**The layer spacing, maximum atomic spin moment and mean nearest-neighbour distance of sheets that contain vanadium**

For 8 sheets that contain vanadium, the following table gives the layer spacing, maximum atomic spin moment and mean nearest-neighbour distance as calculated with PBE+D3(BJ) in GPAW.

\begin{tabular}{lrrrr}
\hline
crystal & form & layer spacing (Å) & max. spin moment of an atom (μB) & mean nearest-neighbour distance (Å) \\
\hline
V2WMoO10 & 2 layers & 4.49 & 0.90 & 1.72 \\
VPt2Se6 & 2 layers & 5.39 & 1.16 & 2.48 \\
VS2 & parallel, S over V & 5.79 & 0.80 & 2.35 \\
HfVSe4 & 2 layers & 5.98 & 1.19 & 2.55 \\
VAsBr & turned 180°, As over V & 6.29 & 0.73 & 2.51 \\
VTe2 & parallel, Te over V & 6.72 & 0.72 & 2.68 \\
VTeSe & parallel, Se over Te & 7.00 & 0.90 & 2.55 \\
ScVTe10 & 2 layers & 7.16 & 1.04 & 2.82 \\
\hline
\end{tabular}

No crystal here goes above the maximum atomic spin moment of HfVSe4, which is 1.19 μB, or below that of VTe2, which is 0.72 μB. Sorting by layer spacing leaves the maximum atomic spin moment scattered without a clear pattern. The 3 crystals that contain selenium have a mean maximum atomic spin moment of 1.08 μB. The others average 0.84 μB.